## A survey of mean nearest-neighbour distance, surface energy and ionisation energy in films with (110) faces

The table below lists the mean nearest-neighbour distance, surface energy and ionisation energy of 9 films with (110) faces, all calculated with PBE in VASP.

```
crystal       crystal structure    film  mean nearest-neighbour distance (Å)  surface energy (J/m²)  ionisation energy (eV)
GaSb(110)           zinc blende  13.2 Å                                 2.68                   0.46                   4.477
HgTe(110)           zinc blende   9.4 Å                                 2.81                   0.10                   4.995
AlAs(110)           zinc blende  10.1 Å                                 2.46                   0.71                   5.321
RbBr(110)             rock salt  14.9 Å                                 3.43                   0.19                   5.450
HfSiO4(110)               F-43m  11.7 Å                                 1.68                   1.54                   5.530
ZrSnSe4(110)               Imma   5.4 Å                                 2.56                   0.22                   5.645
Cd3Se2S(110)             Cmc2_1   8.5 Å                                 2.57                   0.25                   5.926
Li2BrCl(110)             P4/mmm   5.3 Å                                 2.50                   0.07                   6.979
TaAlO4(110)                C2/m   7.2 Å                                 1.80                   0.74                   7.195
```

The surface energy and the mean nearest-neighbour distance broadly run against each other: where the surface energy is higher, the mean nearest-neighbour distance is usually smaller. A counterexample is provided by GaSb(110) and Li2BrCl(110). With a surface energy of 0.46 J/m², GaSb(110) lies above Li2BrCl(110) at 0.07 J/m², but its mean nearest-neighbour distance, at 2.68 Å, is larger than the 2.50 Å found for Li2BrCl(110). Of the crystals in the table, RbBr(110) has the largest mean nearest-neighbour distance, at 3.43 Å, and HfSiO4(110) the smallest, at 1.68 Å.